# Effective electron mass and band gap for a set of crystals of space group Cmmm

Here we collect calculated effective electron mass and band gap for 11 crystals of space group Cmmm. The calculations used PBEsol and were run in CP2K 2026.2. Before these calculations, the structures were relaxed with a different method, r2SCAN. Keep in mind that the mean atomic mass is taken from the formula and is not an outcome of the calculations.

```
crystal,mean atomic mass (u),electron mass (mₑ),band gap (eV)
Hf3TiO8,59.3,1.345,1.720
TiSiGe2O8,29.1,1.250,1.603
ZrHf2SiO8,50.4,0.908,2.521
Hf3SnO8,65.2,0.684,2.188
ZrHf2GeO8,54.1,0.674,2.338
Hf2SiGeO8,48.8,0.403,1.494
HfSn2Pb3O9,78.8,0.376,2.420
SiGeO4,27.5,0.336,2.980
HfSiGeSnO8,43.8,0.333,1.853
HfSiGe2O8,40.0,0.321,2.187
SiGeSn2O8,38.8,0.216,1.315
```

SiGeO4 has the largest band gap in the table (2.980 eV), and SiGeSn2O8 the smallest (1.315 eV). Knowing the mean atomic mass of a crystal in this table tells you little about its band gap.

Band gaps calculated with PBEsol are usually smaller than measured ones. Whether all of these crystals can be made is not something these calculations show, and some of them exist only on paper.